## Crystals of space group Cm: calculated density and volume per atom

Using SevenNet-0 in SevenNet 0.13.0, we computed the density and volume per atom of 14 crystals of space group Cm. The table summarizes what came out. Do not count the mean atomic mass among the computed results. It is fixed by the formula.

| crystal | mean atomic mass (u) | density (g/cm³) | volume per atom (Å³) |
|---|---|---|---|
| MnCdTe2 | 105.64 | 5.137 | 34.1 |
| Al2Ga3InAs4N2 | 58.80 | 4.998 | 19.5 |
| AlGa3As3N | 59.37 | 4.887 | 20.2 |
| Mg5PbSe3S3 | 55.15 | 3.414 | 26.8 |
| ZrSi2Ge4SnO16 | 33.86 | 5.598 | 10.0 |
| Al2In2BP5 | 44.93 | 3.636 | 20.5 |
| TiCu4GeSe6 | 70.71 | 5.274 | 22.3 |
| CuAgSi4P6 | 39.13 | 3.451 | 18.8 |
| AlIn2N3 | 49.77 | 5.858 | 14.1 |
| CuAgSi4As6 | 61.11 | 4.611 | 22.0 |
| AlGa2InO6 | 37.72 | 5.462 | 11.5 |
| NbAsP | 66.27 | 6.238 | 17.6 |
| CuAgSi4Sb6 | 84.53 | 5.018 | 28.0 |
| Si5Ge3PbC3 | 50.13 | 5.139 | 16.2 |

The largest volume per atom in the table belongs to MnCdTe2, and the smallest volume per atom belongs to ZrSi2Ge4SnO16. The table shows a positive tendency between volume per atom and mean atomic mass. A larger volume per atom mostly comes with a higher mean atomic mass. Mg5PbSe3S3 and NbAsP go against this tendency. The volume per atom of Mg5PbSe3S3 (26.8 Å³) is larger than that of NbAsP (17.6 Å³), yet its mean atomic mass (55.15 u) is lower than the mean atomic mass of NbAsP (66.27 u). Take CuAgSi4P6 18.8 Å³, CuAgSi4As6 22.0 Å³, CuAgSi4Sb6 28.0 Å³. Here one element steps down its group each time, and the volume per atom goes up every time.